**Table of density, volume per atom and shear modulus: crystals that contain cobalt**

Here you will find 15 crystals that contain cobalt together with their density, volume per atom and shear modulus. Every value comes from a PET-OMat-S calculation run in UPET 0.3.1.

```
crystal	density (g/cm³)	volume per atom (Å³)	shear modulus (GPa)
Al8CoNi3 (Pm-3m)	4.108	15.2	39.6
ZnCoF4 (Cmmm)	4.562	12.2	34.0
Ba2Mg3ZrHfCo2 (Pm)	5.367	25.3	19.9
Fe8Co3Ni (Pm-3m)	6.931	13.6	18.3
CoNi6PdSi4Ge4 (Cm)	7.239	13.2	58.9
TiMnCo4Sn2 (P4/nmm)	8.671	13.8	81.8
Fe3Co3Pd (R3)	8.918	12.0	45.6
Co2Cu4Ag (C2/m)	9.124	12.5	49.0
Fe4Co3Ni3Pd2 (P321)	9.587	11.4	93.3
Fe3CoPd3 (Cm)	9.634	13.4	46.0
TaNb3Co8 (R3m)	10.193	12.6	113.0
CoNiPd2 (P3m1)	10.324	13.3	60.1
FeCoNi8PdPt (Pm)	10.434	11.7	82.3
CoCuRu2 (P-6m2)	10.603	12.7	110.8
Al3CoIr4 (P3m1)	13.532	13.9	113.8
```

The shear modulus spans from 18.3 GPa for Fe8Co3Ni up to 113.8 GPa for Al3CoIr4. Looking at density and shear modulus side by side, most crystals with a higher density also show a higher shear modulus. One exception is Fe3CoPd3. Its density is higher than that of TiMnCo4Sn2 (9.634 g/cm³ against 8.671 g/cm³), yet its shear modulus is lower (46.0 GPa against 81.8 GPa). A further case is Fe8Co3Ni compared with Al8CoNi3. Here Fe8Co3Ni has the higher density, 6.931 g/cm³ against 4.108 g/cm³, and still its shear modulus (18.3 GPa) is lower than that of Al8CoNi3 (39.6 GPa).